# A table of band gap and electron affinity for films that contain aluminium

This table summarizes band gap and electron affinity of 9 films that contain aluminium, as computed at the PBE+D3 level with GPAW 26.7.0. The structures used here come from relaxations with PBE.

```
crystal,crystal structure,film,band gap (eV),electron affinity (eV)
AlInSbP(11-20),P3m1,8.5 Å,0.957,3.772
AlGaSbP(11-20),R3m,8.3 Å,0.961,4.058
Al6As5P(010),Cm,18.1 Å,0.994,4.372
AlH3(11-20),R-3c,11.2 Å,1.730,4.861
AlN(10-10),P6_3/mmc,5.7 Å,1.782,3.237
AlB3N4(11-20),P3m1,6.8 Å,2.250,3.114
Al2PN(11-20),P3m1,3.5 Å,2.634,3.069
AlGaO3(0001),R-3,13.4 Å,3.486,3.136
Al2O3(0001),R-3c,17.5 Å,4.792,1.724
```

Band gaps range from 0.957 eV for AlInSbP(11-20) to 4.792 eV for Al2O3(0001). A larger electron affinity mostly goes with a smaller band gap, though not in every case.

Compared with AlInSbP(11-20), AlH3(11-20) has a larger electron affinity (4.861 eV versus 3.772 eV) and yet a larger band gap (1.730 eV versus 0.957 eV). The 4 crystals that contain phosphorus have a mean band gap of 1.386 eV, the others 2.808 eV.